This entry gives band gap and mean nearest-neighbour distance for 11 crystals that contain tungsten. The values come from r2SCAN+rVV10+SOC calculations in the unnamed code. The mean atomic mass is given for reference. It follows directly from the formula.

| crystal | structure | band gap (eV) | mean nearest-neighbour distance (Å) | mean atomic mass (u) |
|---|---|---|---|---|
| WO2 | P6_3/mmc | 1.182 | 2.033 | 71.95 |
| WS2 | P6_3/mmc | 1.077 | 2.406 | 82.65 |
| WSe2 | P6_3/mmc | 1.042 | 2.531 | 113.93 |
| WTe2 | P6_3/mmc | 0.776 | 2.723 | 146.35 |
| WSeS | P-6m2 | 0.751 | 2.460 | 98.29 |
| AlWN2 | P3m1 | 0.000 | 1.891 | 59.71 |
| NbWMo2S8 | P-6m2 | 0.000 | 2.422 | 60.43 |
| WTe2 | Pa-3 | 0.000 | 2.736 | 146.35 |
| TaWN2 | P3m1 | 0.000 | 1.962 | 98.20 |
| WSiC2 | P6_3mc | 0.000 | 1.927 | 58.99 |
| WMoN2 | P3m1 | 0.000 | 1.979 | 76.95 |

A higher mean atomic mass mostly goes with a larger mean nearest-neighbour distance in this table. Compare TaWN2 with NbWMo2S8. TaWN2 has the higher mean atomic mass (98.20 u against 60.43 u), but its mean nearest-neighbour distance is smaller (1.962 Å against 2.422 Å). For WO2 2.033 Å, WS2 2.406 Å, WSe2 2.531 Å, WTe2 (P6_3/mmc) 2.723 Å, only one element differs, going down its group. Each step raises the mean nearest-neighbour distance.